### Table of crystals that contain aluminium with their band gaps

The following table collects calculated band gaps for 9 crystals that contain aluminium. We obtain them with AM05 in ABINIT. We use crystal structures that PBEsol relaxed beforehand. The formula alone fixes the mean atomic mass, so this column does not depend on the calculations.

```
crystal     structure  mean atomic mass (u)  band gap (eV)
AlGaInSb3        P3m1                  96.1            0.0
AlCu2Ru         F-43m                  63.8            0.0
AlCu2Mo         F-43m                  62.5            0.0
Al5In2         I4/mmm                  52.1            0.0
LuAlO3           P3m1                  50.0            2.7
AlIn2Cu3O6       C2/m                  45.3            0.7
YAlO3            R-3c                  32.8            5.1
Al2O3            R-3c                  20.4            6.1
Al2O3            Cmcm                  20.4            4.5
```

Splitting the table, we find a mean band gap of 3.8 eV for the 5 crystals that contain oxygen and of 0.0 eV for all others. As a rule, the mean atomic mass is lower where the band gap is larger. LuAlO3 runs against this tendency: its band gap is larger than that of AlIn2Cu3O6 (2.7 eV against 0.7 eV), yet its mean atomic mass is higher (50.0 u against 45.3 u).